This page collects calculated values of formation energy, Young's modulus and elastic constant C12 for 8 crystals of space group R3m. All calculations were carried out in SevenNet 0.13.0 with SevenNet-0.

| crystal | formation energy (eV/atom) | Young's modulus (GPa) | C12 (GPa) |
|---|---|---|---|
| Ga2In3Sb2As3 | -0.1907 | 44 | 29.71 |
| In2AsP | -0.2177 | 58 | 35.89 |
| AlGa2In2As5 | -0.3126 | 56 | 37.56 |
| Fe2Co2Ni | 0.0673 | 135 | 47.60 |
| LiMg5O3F5 | -3.0112 | 103 | 55.63 |
| MgZn2CdO4 | -1.6230 | 85 | 84.97 |
| TiMoN | -0.9784 | 302 | 186.50 |
| Hf2Ti2TaN5 | -1.6220 | 243 | 203.99 |

- In general, the elastic constant C12 rises with the Young's modulus, though not in every case.
- One departure concerns Fe2Co2Ni and MgZn2CdO4. The Young's modulus is 135 GPa for Fe2Co2Ni and 85 GPa for MgZn2CdO4, while the elastic constant C12 is 47.60 GPa and 84.97 GPa respectively, so the elastic constant C12 of Fe2Co2Ni is lower despite the higher Young's modulus.
- The Young's modulus is highest for TiMoN and lowest for Ga2In3Sb2As3, with values of 302 GPa and 44 GPa respectively.

Calculations of this type leave open whether all of these crystals can be made, and a number of them exist only on paper.